The table below lists the density of states near the Fermi level and density of 13 crystals of space group I4/mmm. All values were calculated with PBEsol in SIESTA 5.4.2.

| crystal | DOS within 0.2 eV of the Fermi level (states/eV per atom) | density (g/cm³) |
|---|---|---|
| KO2 | 1.592 | 2.5 |
| La2As | 1.294 | 6.9 |
| NbGe3 | 0.758 | 7.5 |
| Nb3Cu4 | 0.717 | 8.9 |
| KN2 | 0.641 | 2.1 |
| InPd3 | 0.394 | 11.5 |
| SrPd2As2 | 0.381 | 7.6 |
| CaRh2Ge2 | 0.324 | 7.3 |
| LuAu2 | 0.313 | 16.5 |
| ZnCu2P2 | 0.301 | 6.0 |
| Cu3Au | 0.275 | 12.6 |
| Zn3Te2S | 0.269 | 6.3 |
| Cd3Te2S | 0.262 | 6.9 |

At the two ends of the range in density are LuAu2, with 16.5 g/cm³, and KN2, with 2.1 g/cm³. The density does not follow the density of states near the Fermi level in any obvious way here.